**Crystals that contain iron compared by net spin moment per atom, density of states near the Fermi level and degree of spin polarisation near the Fermi level**

For this exercise we calculated the net spin moment per atom, density of states near the Fermi level and degree of spin polarisation near the Fermi level of 6 crystals that contain iron with OFR2, using VASP, and collected the results in the table. The structures used here were not relaxed with the same method: they had been relaxed with PBEsol beforehand. The column with the mean atomic mass comes straight from the formula, not from the calculations.

```
crystal   structure  mean atomic mass (u)  net moment per atom (μB)  DOS within 0.2 eV of the Fermi level (states/eV per atom)  degree of spin polarisation (%)
FeCo           Amm2                  57.4                     1.968                                                        1.3                            28.26
Fe6Si          R-3m                  51.9                     1.779                                                        0.8                             6.78
Fe3N2        I4/mmm                  39.1                     1.167                                                        0.7                            37.33
CrFeCoGe      F-43m                  59.9                     0.751                                                        0.6                            95.96
MnFe           R-3m                  55.4                     0.692                                                        1.1                            14.55
FeCo3B4          Pm                  34.5                     0.120                                                        0.4                            45.73
```

Of the crystals in the table, CrFeCoGe has the highest degree of spin polarisation near the Fermi level, 95.96 %, and Fe6Si has the lowest, 6.78 %. In most cases, the crystal with the higher density of states near the Fermi level has the lower degree of spin polarisation near the Fermi level. A counterexample is found in FeCo and Fe6Si: 1.3 states/eV per atom against 0.8 states/eV per atom in density of states near the Fermi level, so FeCo has the higher density of states near the Fermi level, but 28.26 % against 6.78 % in degree of spin polarisation near the Fermi level, so its degree of spin polarisation near the Fermi level is higher. The 3 crystals that contain cobalt have a mean degree of spin polarisation near the Fermi level of 56.65 %, the others one of 19.55 %.